Calculations with SevenNet-l3i5 in SevenNet 0.13.0 give the Debye temperature, Poisson's ratio and density shown here. The set holds 7 crystals of space group P4/mmm.

<table>
<tr><th>crystal</th><th>elastic Debye temperature (K)</th><th>Poisson's ratio</th><th>density (g/cm³)</th></tr>
<tr><td>MnFePt6</td><td>296.3</td><td>0.33</td><td>17.836</td></tr>
<tr><td>AlNi5As</td><td>392.8</td><td>0.36</td><td>7.619</td></tr>
<tr><td>TaTeF2</td><td>285.1</td><td>0.31</td><td>6.288</td></tr>
<tr><td>Sr3Zr2SnO9</td><td>542.5</td><td>0.26</td><td>5.401</td></tr>
<tr><td>NbSeF2</td><td>376.2</td><td>0.32</td><td>4.052</td></tr>
<tr><td>Al4NiCu</td><td>423.6</td><td>0.34</td><td>4.016</td></tr>
<tr><td>Mg3BN3</td><td>642.9</td><td>0.30</td><td>2.737</td></tr>
</table>

Debye temperature and density tend to move in opposite directions. Where the Debye temperature is higher, the density is mostly lower. Not every crystal fits. MnFePt6 has a higher Debye temperature than TaTeF2 (296.3 K against 285.1 K), but a higher density (17.836 g/cm³ against 6.288 g/cm³). Density spans from 2.737 g/cm³ for Mg3BN3 to 17.836 g/cm³ for MnFePt6. So MnFePt6 has the highest density and Mg3BN3 the lowest density.